**Elastic constant C11 and elastic constant C13 across crystals that contain molybdenum**

The numbers below are calculated, not measured: elastic constant C11 and elastic constant C13 for 9 crystals that contain molybdenum, obtained with PET-OMat-S in UPET 0.3.1. Keep in mind that the mean atomic mass comes from the formula, not from the calculations.

| crystal | C11 (GPa) | mean atomic mass (u) | C13 (GPa) |
|---|---|---|---|
| ZrMoSiC (R3m) | 225.42 | 56.8 | 135.8 |
| ZrMoN2 (P4/mmm) | 409.91 | 53.8 | 130.4 |
| TaNbMo6 (P4/mmm) | 135.78 | 106.2 | 139.7 |
| Ca2WMoO8 (I-4) | 126.29 | 40.7 | 44.3 |
| TiMoHN (R3m) | 412.63 | 39.7 | 188.5 |
| NbMoSi2 (R-3m) | 201.99 | 61.3 | 132.4 |
| CrW3Mo2N6 (R3) | 547.43 | 73.3 | 197.5 |
| Ta4MoC5 (R-3m) | 537.12 | 88.0 | 228.5 |
| HfMoN (P3m1) | 380.36 | 96.1 | 149.5 |

If you sort by elastic constant C13, Ta4MoC5 comes out on top with 228.5 GPa and Ca2WMoO8 at the bottom with 44.3 GPa. As a rough rule, crystals with a higher elastic constant C13 here also tend to have a higher elastic constant C11, though not in every case. For TaNbMo6 and ZrMoN2, the elastic constant C13 is 139.7 GPa and 130.4 GPa, and the elastic constant C11 is 135.78 GPa and 409.91 GPa. Here the crystal with the higher elastic constant C13 has the lower elastic constant C11, against the tendency. Compare ZrMoN2 and NbMoSi2. Their elastic constant C13 is almost equal, 130.4 GPa and 132.4 GPa, while the elastic constant C11 is 409.91 GPa for ZrMoN2 and 201.99 GPa for NbMoSi2.